Mean nearest-neighbour distance, density and formation energy of crystals of space group Cm that contain silicon

For 12 crystals of space group Cm that contain silicon we calculated the mean nearest-neighbour distance, density and formation energy with SevenNet-0 in SevenNet, and the results are gathered in the table below. While the other values are calculated, the mean atomic mass is read off from the composition given by the formula.

```
crystal        mean nearest-neighbour distance (Å)  density (g/cm³)  formation energy (eV/atom)  mean atomic mass (u)
SiSn                                        2.4981              4.5                      0.1490                    73
Pt8Si7Ge                                    2.4338             12.1                     -0.6545                   114
Ni2Pt4IrRuSi8                               2.4045             10.3                     -0.6529                    88
Si7Ge3                                      2.3823              3.2                     -0.0100                    41
Si3Ge                                       2.3791              3.1                     -0.0081                    39
SnGeSiC                                     2.1503              5.2                      0.3979                    58
Si4C                                        2.0352              2.7                      0.1784                    25
ZnIn4SiN6                                   1.9670              6.2                     -0.1878                    53
ZrSiN2O                                     1.7837              3.7                     -1.7177                    33
HfSiN2O                                     1.7722              5.8                     -1.8417                    50
ZrHfSi2O8                                   1.7620              5.0                     -2.9968                    38
TiSiN2O                                     1.7330              3.0                     -1.7513                    24
```

As a rule of thumb for this table, a higher mean atomic mass goes along with a larger mean nearest-neighbour distance, though not in every case. One exception to this is ZnIn4SiN6, which has a higher mean atomic mass than Si3Ge (53 u against 39 u), yet its mean nearest-neighbour distance of 1.9670 Å is smaller than the 2.3791 Å of Si3Ge. The same happens with HfSiN2O and Si4C: although the mean atomic mass of HfSiN2O is higher (50 u compared with 25 u), the mean nearest-neighbour distance of HfSiN2O is smaller, at 1.7722 Å against 2.0352 Å for Si4C. Within the series TiSiN2O 1.7330 Å, ZrSiN2O 1.7837 Å, HfSiN2O 1.7722 Å, where a single element moves down its group, the mean nearest-neighbour distance goes up at some steps and down at others.